### Calculated density and volume per atom of crystals that contain tungsten

The table lists the density and volume per atom of 8 crystals that contain tungsten, calculated with PBEsol+D3(BJ)+ATM in GPAW. Mean atomic mass is derived from composition and is not a calculated result.

| crystal | structure | density (g/cm³) | mean atomic mass (u) | volume per atom (Å³) |
|---|---|---|---|---|
| TaW | Cmmm | 18.7 | 182.39 | 16.17 |
| WMo | Cmmm | 15.3 | 139.90 | 15.20 |
| Co3W | Cu3Au type | 13.6 | 90.16 | 11.00 |
| TiW | Cmmm | 12.7 | 115.85 | 15.18 |
| NbW | Cmmm | 14.4 | 138.37 | 16.00 |
| WSeS | P-3m1 | 9.2 | 98.29 | 17.73 |
| WB2 | P6/mmm | 13.4 | 68.49 | 8.50 |
| WC | WC type | 16.0 | 97.93 | 10.14 |

The volume per atom mostly follows the mean atomic mass, being larger in crystals whose mean atomic mass is higher. WMo is an exception: its mean atomic mass is higher than that of WSeS (139.90 u against 98.29 u), yet its volume per atom is smaller (15.20 Å³ against 17.73 Å³). The mean atomic mass of WSeS (98.29 u) nearly matches that of WC (97.93 u), while the volume per atom differs clearly, 17.73 Å³ against 10.14 Å³.